The table below gives the band gaps of 9 crystals that contain sulfur, as calculated with LDA in GPAW with local orbitals. Structural relaxation preceded these calculations and was carried out with PBE+D3(BJ). It should be understood that the mean atomic mass follows from the formula and is not a calculated result.

| crystal | structure | mean atomic mass (u) | band gap (eV) |
|---|---|---|---|
| TiSnS4 | P3m1 | 49.1 | 0.29 |
| GaInS2 | P-6m2 | 62.2 | 0.77 |
| ZrHfSn2S8 | P3m1 | 63.6 | 0.75 |
| NbWSn2S8 | Pmm2 | 64.2 | 0.00 |
| Mo2Se3S | P-6m2 | 76.8 | 0.34 |
| Ga2In6Se5S3 | P3m1 | 82.5 | 0.25 |
| PtSnSe2S2 | P2/m | 89.3 | 0.17 |
| Pt4SeS7 | P3m1 | 90.3 | 0.00 |
| ReWTe2S2 | Pm | 114.9 | 0.00 |

Crystals with a larger band gap tend, on the whole, to have a lower mean atomic mass. The tendency does not hold for ZrHfSn2S8 and TiSnS4. With a band gap of 0.75 eV, ZrHfSn2S8 lies above TiSnS4 at 0.29 eV, yet the mean atomic mass of ZrHfSn2S8 is higher, with 63.6 u against 49.1 u. The same irregularity appears in the comparison of Ga2In6Se5S3 with NbWSn2S8. Here the band gap of Ga2In6Se5S3 (0.25 eV) is larger than that of NbWSn2S8 (0.00 eV), and yet the mean atomic mass of Ga2In6Se5S3 is higher, 82.5 u against 64.2 u.